# Calculated formation energy and density of crystals that contain molybdenum

Using the unnamed code, I obtained the formation energy and density of 18 crystals that contain molybdenum at the PBE level. These calculated values are listed in the table. Unlike the other columns, the mean atomic mass is not a result of the calculations but is fixed by the formula.

| crystal | formation energy (eV/atom) | density (g/cm³) | mean atomic mass (u) |
|---|---|---|---|
| Ga3Mo2 (P4/m) | 0.00 | 8.591 | 80.2 |
| Li2TiMoO6 (P4/mmm) | −2.23 | 3.671 | 25.4 |
| MoN (NiAs type) | −0.39 | 9.078 | 55.0 |
| Ba2ZnMoO6 (Fm-3m) | −2.34 | 6.456 | 53.2 |
| Ta3WMoC5 (Imm2) | −0.33 | 13.439 | 88.3 |
| HfMoCN (P-3m1) | −0.42 | 10.842 | 75.1 |
| W5Mo2C7 (Cm) | −0.21 | 13.511 | 85.4 |
| TaCo3Ru3Mo (Pm) | −0.12 | 11.897 | 94.6 |
| MoSiAs (P4/nmm) | −0.26 | 7.076 | 66.3 |
| WMoS6 (P4mm) | −0.10 | 2.944 | 59.0 |
| WMo3N4 (Fdd2) | −0.34 | 10.850 | 66.0 |
| MoSnS4 (Imma) | −0.43 | 4.073 | 57.1 |
| HfMoO5 (I4mm) | −2.44 | 4.316 | 50.6 |
| TiAl4Mo (Amm2) | −0.30 | 4.483 | 42.0 |
| K4PtMoF12 (R-3m) | −2.41 | 3.546 | 37.5 |
| Cr2MoGe6 (C222) | 0.04 | 8.069 | 70.6 |
| NbAl2Mo3N6 (P3m1) | −0.61 | 7.453 | 43.2 |
| MoSeO6 (Cmmm) | −0.96 | 4.136 | 33.9 |

On the whole, the mean atomic mass rises with the density: where the density is higher, the mean atomic mass is mostly higher too. This does not hold for TiAl4Mo and WMoS6. Although TiAl4Mo has the higher density (4.483 g/cm³ against 2.944 g/cm³), its mean atomic mass (42.0 u) is lower than that of WMoS6 (59.0 u). The lower density of WMoS6 compared with TiAl4Mo, despite its heavier atoms, follows from its volume per atom: 33.291 Å³ for WMoS6 against 15.542 Å³ for TiAl4Mo. Averaged over the 3 crystals that contain carbon, the density is 12.597 g/cm³. For the other crystals the mean is 6.443 g/cm³. These calculations leave open whether each crystal can be made. Some of the structures exist only on paper.